### Formation energy, lattice parameter a and band gap of crystals with the zinc-blende structure: calculated values

The table lists the formation energy, lattice parameter a and band gap of 12 crystals with the zinc-blende structure, which I calculated with TPSS in VASP 6.6.1. I list the mean atomic mass for reference. It comes from the formula, not from the calculations.

\begin{tabular}{lrrrr}
\hline
crystal & formation energy (eV/atom) & a (Å) & mean atomic mass (u) & band gap (eV) \\
\hline
BiSb & 0.289 & 7.124 & 165 & 0.0 \\
InN & 0.105 & 5.042 & 64 & 0.0 \\
InSb & -0.070 & 6.602 & 118 & 0.0 \\
AlSb & -0.129 & 6.208 & 74 & 1.3 \\
InAs & -0.208 & 6.164 & 95 & 0.0 \\
SiC & -0.370 & 4.365 & 20 & 1.3 \\
AlAs & -0.492 & 5.708 & 51 & 1.5 \\
TaN & -0.607 & 4.755 & 97 & 0.0 \\
VN & -0.805 & 4.452 & 32 & 0.0 \\
TiN & -1.440 & 4.598 & 31 & 0.0 \\
ScN & -1.647 & 4.895 & 29 & 2.4 \\
BeO & -2.815 & 3.819 & 13 & 6.8 \\
\hline
\end{tabular}

At the top of the range in lattice parameter a is BiSb with 7.124 Å, at the bottom BeO with 3.819 Å. The lattice parameter a and the mean atomic mass tend to go together: a larger lattice parameter a mostly comes with a higher mean atomic mass. One exception is AlAs: its lattice parameter a is larger than that of TaN (5.708 Å against 4.755 Å), yet its mean atomic mass is lower (51 u against 97 u). For the 3 crystals that contain antimony, the lattice parameter a averages 6.645 Å, while the others average 4.866 Å.